**Crystals of space group R-3c: longitudinal speed of sound, birefringence, lattice parameter c and basal-plane lattice thermal conductivity at 300 K**

VASP calculations at the PBEsol level provide the longitudinal speed of sound, birefringence, lattice parameter c and basal-plane lattice thermal conductivity at 300 K listed here for 6 crystals of space group R-3c.

| crystal | longitudinal speed of sound (km/s) | birefringence, extraordinary less ordinary index | c (Å) | basal-plane lattice thermal conductivity at 300 K (W/(m K)) |
|---|---|---|---|---|
| AlF3 | 6.3 | 0.000 | 12.516 | 16 |
| Al2O3 | 10.7 | -0.011 | 13.014 | 34 |
| AlBO3 | 10.7 | -0.081 | 13.723 | 43 |
| ScBO3 | 9.0 | -0.096 | 15.221 | 16 |
| InBO3 | 6.9 | -0.134 | 15.446 | 16 |
| CaCO3 | 6.8 | -0.192 | 16.855 | 3 |

Of all entries, AlBO3 has the highest basal-plane lattice thermal conductivity at 300 K, at 43 W/(m K), and CaCO3 the lowest, at 3 W/(m K). Crystals with a higher longitudinal speed of sound mostly have a higher basal-plane lattice thermal conductivity at 300 K as well. Against the tendency, CaCO3 has a higher longitudinal speed of sound than AlF3 (6.8 km/s against 6.3 km/s) and still a basal-plane lattice thermal conductivity at 300 K that is lower, 3 W/(m K) against 16 W/(m K). The 3 crystals that contain aluminium have a mean basal-plane lattice thermal conductivity at 300 K of 31 W/(m K), the others one of 12 W/(m K).